# Table of densities of states near the Fermi level for crystals that contain hafnium

We ran PBEsol calculations in FLEUR MaX-R8.1 on 17 crystals that contain hafnium, and the table shows the resulting densities of states near the Fermi level. The crystal structures used here had been relaxed beforehand with PBE. Note on the columns: the mean atomic mass follows from the formula alone and does not depend on the calculations.

```
crystal      structure  mean atomic mass (u)  DOS within 0.2 eV of the Fermi level (states/eV per atom)
HfV2CN2           P3m1                 53.40                                                       0.63
HfTi3Si4            Pm                 54.30                                                       0.30
HfTi2Si2        I4/mmm                 66.08                                                       0.68
HfMo2N3          P-3m1                 68.74                                                       0.52
Hf2TiRuN4         Pmmm                 70.24                                                       0.48
Hf2CoNi3Si4       C222                 70.43                                                       0.56
HfTaO4            R-3m                 70.57                                                       0.86
Ba2HfReO6       P4/mmm                 73.54                                                       0.26
HfTiSiGe          Pmm2                 81.77                                                       0.52
HfNbSi2         Pmc2_1                 81.89                                                       0.47
HfC           P6_3/mmc                 95.25                                                       0.09
Hf5CN4            R-3m                 96.05                                                       0.31
HfWN2            P-6m2                 97.59                                                       0.17
HfTaSiGe          Pmm2                115.04                                                       0.47
LuHfNbAl          Pmm2                118.34                                                       1.29
Hf4CN             Cmmm                123.33                                                       0.47
Hf7Nb2           P-6m2                159.47                                                       1.01
```

The highest density of states near the Fermi level in the table belongs to LuHfNbAl (1.29 states/eV per atom), and the lowest to HfC (0.09 states/eV per atom). No clear trend links the mean atomic mass to the density of states near the Fermi level in the data shown here. For the 3 crystals that contain niobium, the density of states near the Fermi level averages 0.92 states/eV per atom, whereas the other crystals come to 0.45 states/eV per atom on average.